Each row is one of 12 crystals of three elements. The Poisson's ratio, shear modulus and elastic constant C13 come from calculations with PBE. The program was GPAW.

| crystal | Poisson's ratio | shear modulus (GPa) | C13 (GPa) |
|---|---|---|---|
| ZrMoTe8 (P422) | 0.2352 | 21.1 | 11.1 |
| In2SbAs (P-4m2) | 0.2809 | 22.1 | 33.0 |
| CdPb2S3 (P-3m1) | 0.3376 | 21.0 | 42.8 |
| Ag3SI (R3) | 0.3909 | 9.8 | 31.9 |
| Sc3InN4 (P4/mmm) | 0.2180 | 131.7 | 114.5 |
| Li3SI (R3) | 0.2516 | 16.1 | 18.4 |
| K2HCl (R-3m) | 0.2474 | 9.0 | 9.5 |
| Al2BiAs (P-4m2) | 0.2583 | 28.6 | 35.5 |
| Li6BiAs (P4/mmm) | 0.1942 | 26.4 | 26.8 |
| SiGeO4 (I-4m2) | 0.2680 | 109.9 | 138.9 |
| VGaC2 (P6_3mc) | 0.3397 | 57.5 | 92.0 |
| Rb2PtC2 (P-3m1) | 0.3019 | 16.6 | 7.5 |

Sorting by shear modulus does not sort by Poisson's ratio. In this set they seem unrelated.